Table of change in volume per atom and distance to the site's neighbours: point defects in crystals that contain tellurium

The table below lists the change in volume per atom and distance to the site's neighbours of 11 point defects in crystals that contain tellurium, all calculated with PET-OMat-S+D3(BJ) in UPET.

```
crystal     crystal structure                                                             defect  change in volume (%)  mean distance to neighbours (Å)
Ga3InTeSe3               P3m1                                                           16.7% Bi                  2.48                           2.8175
Mo4TeSe3S4               P3m1                                         In-doped, cell of 36 atoms                  1.46                           2.7824
W2Mo2TeSe7                 Cm                                         Bi-doped, cell of 48 atoms                  0.19                           2.8620
WMoTeS3                  P3m1                                         As-doped, cell of 24 atoms                 -0.13                           2.5601
W4Te2Se3S3               P3m1                                         Sb-doped, cell of 36 atoms                 -0.30                           2.7602
Sb2Te3                   R-3m                                         Br-doped, cell of 35 atoms                 -0.38                           3.0843
MoTeS                      Cm                                          V-doped, cell of 27 atoms                 -0.74                           2.6107
BiSbTe2S                  R3m  P-doped, +1% biaxial strain in the (0001) plane, cell of 35 atoms                 -1.31                           3.1281
Bi2Te2S                  R-3m                                                             25% Si                 -1.45                           2.9541
Sb2Te2Se                 R-3m                    12.5% P, +2% biaxial strain in the (0001) plane                 -2.08                           2.6804
MgTe                 wurtzite                                                           12.5% Be                 -4.86                           2.4932
```

Of all entries, P-doped BiSbTe2S shows the largest distance to the site's neighbours (3.1281 Å). At the other end stands MgTe with 12.5% Be, with 2.4932 Å. The distances to the site's neighbours and changes in volume per atom listed here do not follow each other in any evident way.